Below are 11 crystals of space group P3m1 that contain nitrogen. We calculated their minimum direct gaps with HSE03, using VASP. Before these calculations, the structures were relaxed with a different method, PBE. No calculation is needed for the mean atomic mass. The formula gives it.

```
crystal     minimum direct gap (eV)  mean atomic mass (u)
AlIn3N4                       0.960                 53.43
ScGaInN3                      1.723                 45.25
MgSnN2                        0.431                 42.76
InBN2                         1.597                 38.41
ScAl2Ga3N6                    3.485                 32.68
MgGeN2                        1.004                 31.24
ZnSiN2                        1.633                 30.37
Al4InBN6                      2.166                 26.47
YAl4BN6                       3.493                 24.31
ScBN2                         3.087                 20.95
AlBN2                         6.083                 16.45
```

The minimum direct gap spans from 0.431 eV for MgSnN2 to 6.083 eV for AlBN2. Crystals with a higher mean atomic mass tend to have a smaller minimum direct gap. Take ScGaInN3 and MgGeN2. The mean atomic mass of ScGaInN3 is higher (45.25 u vs. 31.24 u), but its minimum direct gap is larger (1.723 eV vs. 1.004 eV). This goes against the trend. Group the crystals by whether they contain boron. The 5 that do have a mean minimum direct gap of 3.285 eV. Those that do not have a mean of 1.539 eV.